This table lists distance to the site's neighbours and change in volume per atom for 21 point defects in crystals that contain molybdenum. All values were calculated with PET-OMat-S in UPET.

| crystal | crystal structure | defect | mean distance to neighbours (Å) | change in volume (%) |
|---|---|---|---|---|
| TaMo2C3 | P-6m2 | 16.7% S | 2.495 | 5.70 |
| CrMoCN | P3m1 | Bi-doped, cell of 36 atoms | 2.425 | 4.31 |
| Nb2AlMo2C3 | P6_3/mmc | 16.7% P | 2.573 | 4.25 |
| TiMo3C2N2 | P-3m1 | Ge-doped, cell of 32 atoms | 2.371 | 3.70 |
| WMoN | I4_1md | 25% B | 2.146 | 2.60 |
| WMoN2 | P3m1 | 12.5% In | 2.366 | 2.10 |
| TaMoN2 | P-3m1 | 25% C | 2.214 | 1.79 |
| WMo4 | C2/m | 12.5% Ta | 2.769 | 1.33 |
| Mo2C | Pbcn | 25% B | 2.154 | 1.22 |
| Al2Mo | Cmmm | Cd-doped, cell of 54 atoms | 2.829 | 0.80 |
| VMo3N4 | P-3m1 | Ti-doped, cell of 32 atoms | 2.147 | 0.61 |
| TiMo3 | Pm-3n | Ta-doped, cell of 32 atoms | 2.946 | 0.57 |
| TiMo2SiC4 | P3m1 | 8.33% Ta | 2.081 | 0.53 |
| WMoO6 | Amm2 | Ta-doped, cell of 32 atoms | 1.922 | 0.34 |
| IrMo3 | Pm-3n | 12.5% Pt | 2.799 | 0.13 |
| Ta2Mo2CN3 | P3m1 | 25% W | 2.214 | 0.06 |
| MoN | P6_3mc | Re-doped, cell of 32 atoms | 2.176 | -0.11 |
| TaNbMoP3 | R3 | S-doped, cell of 24 atoms | 2.524 | -0.24 |
| NiMoSi | half-Heusler | 25% Co | 2.400 | -0.61 |
| MoAs | I4_1md | 10% P, +0.5% biaxial strain in the (001) plane | 2.473 | -0.79 |
| MoPb2 | P6_422 | In-doped, cell of 27 atoms | 3.278 | -0.81 |

The change in volume per atom does not follow the distance to the site's neighbours in any clear way here. Compare TaMo2C3 with 16.7% S with S-doped TaNbMoP3. Their distances to the site's neighbours nearly match, at 2.495 Å and 2.524 Å. Their changes in volume per atom do not, at 5.70 % and -0.24 %.